# Crystals that contain hafnium compared by formation energy, minimum direct gap, density and effective electron mass

Below are 18 crystals that contain hafnium. For each, the table gives formation energy, minimum direct gap, density and effective electron mass, calculated with PBEsol in the unnamed code.

```json
[
  {"crystal": "Hf4PdPt3Ge4", "structure": "P-43m", "formation energy (eV/atom)": -0.9266, "minimum direct gap (eV)": 0.90, "density (g/cm³)": 12.4, "electron mass (mₑ)": 0.8},
  {"crystal": "Hf2AlPt2Sb", "structure": "I-42d", "formation energy (eV/atom)": -0.9886, "minimum direct gap (eV)": 1.02, "density (g/cm³)": 12.3, "electron mass (mₑ)": 0.7},
  {"crystal": "Hf2CoCuGe2", "structure": "R3m", "formation energy (eV/atom)": -0.5823, "minimum direct gap (eV)": 0.96, "density (g/cm³)": 10.5, "electron mass (mₑ)": 0.5},
  {"crystal": "Hf2SnO6", "structure": "P-3m1", "formation energy (eV/atom)": -2.8276, "minimum direct gap (eV)": 3.05, "density (g/cm³)": 9.8, "electron mass (mₑ)": 0.6},
  {"crystal": "HfTi2Pb3O9", "structure": "P4/mmm", "formation energy (eV/atom)": -2.4075, "minimum direct gap (eV)": 1.60, "density (g/cm³)": 9.0, "electron mass (mₑ)": 0.7},
  {"crystal": "HfSn3O8", "structure": "R-3m", "formation energy (eV/atom)": -2.0044, "minimum direct gap (eV)": 1.91, "density (g/cm³)": 8.4, "electron mass (mₑ)": 0.2},
  {"crystal": "Hf2Sb2O7", "structure": "Fd-3m", "formation energy (eV/atom)": -2.3445, "minimum direct gap (eV)": 2.16, "density (g/cm³)": 8.1, "electron mass (mₑ)": 0.5},
  {"crystal": "BaSrHfSnO6", "structure": "P4_2/mmc", "formation energy (eV/atom)": -2.8597, "minimum direct gap (eV)": 3.50, "density (g/cm³)": 7.4, "electron mass (mₑ)": 0.3},
  {"crystal": "HfSiO4", "structure": "Cmmm", "formation energy (eV/atom)": -2.9764, "minimum direct gap (eV)": 1.77, "density (g/cm³)": 7.4, "electron mass (mₑ)": 0.5},
  {"crystal": "BaHfAl2O6", "structure": "R32", "formation energy (eV/atom)": -2.9648, "minimum direct gap (eV)": 3.25, "density (g/cm³)": 7.2, "electron mass (mₑ)": 0.5},
  {"crystal": "Ba3SrZr2Hf2O12", "structure": "I4mm", "formation energy (eV/atom)": -3.3899, "minimum direct gap (eV)": 3.34, "density (g/cm³)": 7.1, "electron mass (mₑ)": 0.5},
  {"crystal": "HfGeSn2O8", "structure": "Pm", "formation energy (eV/atom)": -2.0916, "minimum direct gap (eV)": 2.15, "density (g/cm³)": 6.5, "electron mass (mₑ)": 0.3},
  {"crystal": "BaHfTi2O7", "structure": "Imma", "formation energy (eV/atom)": -3.1113, "minimum direct gap (eV)": 2.59, "density (g/cm³)": 6.5, "electron mass (mₑ)": 1.0},
  {"crystal": "Mg2HfGeO6", "structure": "R3", "formation energy (eV/atom)": -2.6750, "minimum direct gap (eV)": 4.02, "density (g/cm³)": 6.2, "electron mass (mₑ)": 0.4},
  {"crystal": "ZrHfGe2O8", "structure": "C222", "formation energy (eV/atom)": -2.5204, "minimum direct gap (eV)": 3.06, "density (g/cm³)": 6.1, "electron mass (mₑ)": 0.5},
  {"crystal": "HfSi4PbN8", "structure": "Pm", "formation energy (eV/atom)": -0.7304, "minimum direct gap (eV)": 1.05, "density (g/cm³)": 5.9, "electron mass (mₑ)": 0.5},
  {"crystal": "Cs4HfGeCl12", "structure": "R-3m", "formation energy (eV/atom)": -1.8043, "minimum direct gap (eV)": 2.56, "density (g/cm³)": 3.7, "electron mass (mₑ)": 1.1},
  {"crystal": "HfSi2O6", "structure": "C222", "formation energy (eV/atom)": -2.9683, "minimum direct gap (eV)": 5.20, "density (g/cm³)": 3.6, "electron mass (mₑ)": 0.6}
]
```

Minimum direct gap spans from 0.90 eV for Hf4PdPt3Ge4 to 5.20 eV for HfSi2O6. So HfSi2O6 has the largest minimum direct gap and Hf4PdPt3Ge4 the smallest minimum direct gap. Formation energy and minimum direct gap tend to move in opposite directions. Where the formation energy is higher, the minimum direct gap is mostly smaller. Mg2HfGeO6 goes against this. Its formation energy is higher than that of BaHfTi2O7, -2.6750 eV/atom against -3.1113 eV/atom. Yet its minimum direct gap is larger: 4.02 eV against 2.59 eV. BaHfAl2O6 and HfSi2O6 have nearly the same formation energy, -2.9648 eV/atom and -2.9683 eV/atom. Their minimum direct gap differs clearly: 3.25 eV against 5.20 eV. Split the table in two. The 13 crystals that contain oxygen average 2.89 eV in minimum direct gap, the others 1.30 eV.